# Maximum atomic spin moment and distance to the site's neighbours of point defects in crystals that contain sulfur

For this part of the report we calculated the maximum atomic spin moment and distance to the site's neighbours of 7 point defects in crystals that contain sulfur using PBEsol in SIESTA, and the results are collected in the table.

\begin{tabular}{lrrrr}
\hline
crystal & crystal structure & defect & max. spin moment of an atom (μB) & mean distance to neighbours (Å) \\
\hline
Cd2SeS & P-4m2 & 25\% Mn & 4.5 & 2.4279 \\
ZnS & P6\_3mc & Re-doped, cell of 36 atoms & 0.6 & 2.2889 \\
Zn2SeS & R3m & Sb-doped, cell of 28 atoms & 0.5 & 2.7932 \\
K2S & antifluorite & Bi-doped, cell of 24 atoms & 0.7 & 3.4465 \\
Li2S & antifluorite & Ni-doped, cell of 48 atoms & 0.8 & 2.3868 \\
Rb2MnS2 & Ibam & 12.5\% Ba & 4.2 & 3.4120 \\
LiHS & Ama2 & Pb-doped, cell of 48 atoms & 0.5 & 2.8500 \\
\hline
\end{tabular}

The largest distance to the site's neighbours we found belongs to Bi-doped K2S, at 3.4465 Å. The smallest belongs to Re-doped ZnS, at 2.2889 Å. Knowing the distance to the site's neighbours of a crystal in this table does not tell us much about its maximum atomic spin moment.